### On the effective electron mass, effective hole mass, mean nearest-neighbour distance and band gap of crystals of space group R3m

This table collects calculated values of effective electron mass, effective hole mass, mean nearest-neighbour distance and band gap for 17 crystals of space group R3m. The calculations used PBE+D3 as implemented in SIESTA 5.4.2.

| crystal | electron mass (mₑ) | hole mass (mₑ) | mean nearest-neighbour distance (Å) | band gap (eV) |
|---|---|---|---|---|
| Ga2In3AsP4 | 0.045 | 0.109 | 2.47 | 0.410 |
| MgHgTeSe | 0.067 | 0.147 | 2.67 | 0.524 |
| Zn5Te4Se | 0.097 | 0.198 | 2.61 | 0.788 |
| GaInS2 | 0.155 | 0.292 | 2.47 | 0.883 |
| MgHgS2 | 0.117 | 0.299 | 2.48 | 0.932 |
| Al7InP8 | 0.341 | 0.402 | 2.39 | 1.013 |
| Al5As3P2 | 0.324 | 0.286 | 2.42 | 1.405 |
| Al2AsP | 0.325 | 0.278 | 2.41 | 1.413 |
| Al3InAs2P2 | 0.348 | 0.262 | 2.44 | 1.457 |
| MgZn4Se5 | 0.113 | 0.295 | 2.48 | 1.536 |
| MgZnSe2 | 0.134 | 0.336 | 2.50 | 1.799 |
| SiC | 0.519 | 0.634 | 1.90 | 1.849 |
| Mg5Te4Se | 0.212 | 0.504 | 2.73 | 2.118 |
| LiNO3 | 2.059 | 1.937 | 1.45 | 2.213 |
| NaAgBrCl | 0.304 | 1.219 | 2.84 | 2.470 |
| KNaLi2I2Cl2 | 0.398 | 0.822 | 2.90 | 3.546 |
| BaCaBr2F2 | 0.508 | 1.792 | 2.63 | 5.010 |

As a rule, a larger effective hole mass goes with a larger band gap, though the rule need not hold for every pair. Compare MgHgS2 with Al3InAs2P2. The effective hole mass is 0.299 mₑ for MgHgS2 and 0.262 mₑ for Al3InAs2P2. The band gap, however, is 0.932 eV for MgHgS2 and 1.457 eV for Al3InAs2P2, so it is smaller for MgHgS2.